# Computed data for crystals that contain indium: mean nearest-neighbour distance, density and formation energy

For 11 crystals that contain indium, the table gives the mean nearest-neighbour distance, density and formation energy as calculated with PET-OMAD-S in UPET. The column of mean atomic mass comes from the formula, not from the calculations.

| crystal | structure | mean nearest-neighbour distance (Å) | density (g/cm³) | mean atomic mass (u) | formation energy (eV/atom) |
|---|---|---|---|---|---|
| Sc4InN5 | I4/m | 2.1883 | 5.30 | 36.47 | -1.62 |
| Y2Al3In3N8 | Cmm2 | 2.0332 | 5.34 | 44.70 | -0.86 |
| AlInP2 | P-4m2 | 2.4205 | 3.72 | 50.94 | -0.37 |
| GaInSb2N4 | I-4 | 2.0749 | 6.37 | 60.51 | 0.38 |
| AlIn3SbN3 | Pmm2 | 2.1362 | 6.24 | 66.90 | 0.00 |
| LaIn2N3 | P-3m1 | 2.3884 | 8.00 | 68.43 | -0.29 |
| Nb2InC | P6_3/mmc | 2.3851 | 8.37 | 78.16 | -0.50 |
| Al3InSb3As | Pm | 2.5941 | 4.59 | 79.50 | -0.14 |
| Na2InPb | F-43m | 3.2795 | 5.63 | 92.00 | -0.14 |
| In2Cu | C2/m | 2.6935 | 8.10 | 97.73 | 0.11 |
| NaInPtPb | F-43m | 2.9857 | 10.94 | 135.02 | -0.21 |

In the table, the largest mean nearest-neighbour distance belongs to Na2InPb (3.2795 Å) and the smallest mean nearest-neighbour distance to Y2Al3In3N8 (2.0332 Å). In general, the mean atomic mass is higher for crystals whose mean nearest-neighbour distance is larger. Against this tendency, Sc4InN5 has a larger mean nearest-neighbour distance than GaInSb2N4 (2.1883 Å and 2.0749 Å) and still a lower mean atomic mass (36.47 u and 60.51 u).